**Computed band gap and effective electron mass for crystals that contain oxygen**

Here are the band gap and effective electron mass I calculated for 15 crystals that contain oxygen, using PBEsol as implemented in the unnamed code. The mean atomic mass follows from the formula of each crystal and is not one of the calculated results.

```
crystal     structure  mean atomic mass (u)  band gap (eV)  electron mass (mₑ)
SrCaGe2O6        Pmma                  36.9           0.53               0.174
LaBiTeO2         I4mm                 101.5           0.85               0.168
ZrPbSeO2       P4/mmm                  81.9           0.90               0.128
NaBiO2           R-3m                  66.0           0.91               0.336
Ba2CaSn3O9       Cmmm                  54.3           1.11               0.184
LiAuRe2O8         I-4                  58.7           1.19               0.720
Sr2MnSiO6       P-3m1                  35.4           1.33               1.436
NaLiCu2O2        Immm                  31.5           1.46               0.792
CuCNO              Cm                  26.4           2.22               1.427
KCuH2O2            C2                  22.8           2.30               0.882
Sr2ZrSnO6        Amm2                  48.1           2.67               0.324
SrZrAl2O6       I-42m                  32.9           2.85               1.278
ScGaO3         Pmn2_1                  32.5           3.03               1.182
Si3GeO8          P3m1                  23.7           4.74               0.581
SiO2           P2_1/c                  20.0           5.64               0.508
```

The mean atomic mass and the band gap broadly run against each other here, so that a higher mean atomic mass usually comes with a smaller band gap. An example that does not follow the pattern is NaBiO2, whose mean atomic mass of 66.0 u exceeds the 36.9 u of SrCaGe2O6, while the band gap of NaBiO2 (0.91 eV) is larger than that of SrCaGe2O6 (0.53 eV).

The mean band gap is 3.90 eV for the 3 crystals that contain silicon and 1.67 eV for all the others. The largest band gap belongs to SiO2 and the smallest band gap belongs to SrCaGe2O6, with values of 5.64 eV and 0.53 eV. As usual for PBEsol, the calculated band gaps are likely smaller than the measured ones. These calculations do not settle whether each of these crystals can be made, and some of them exist only on paper.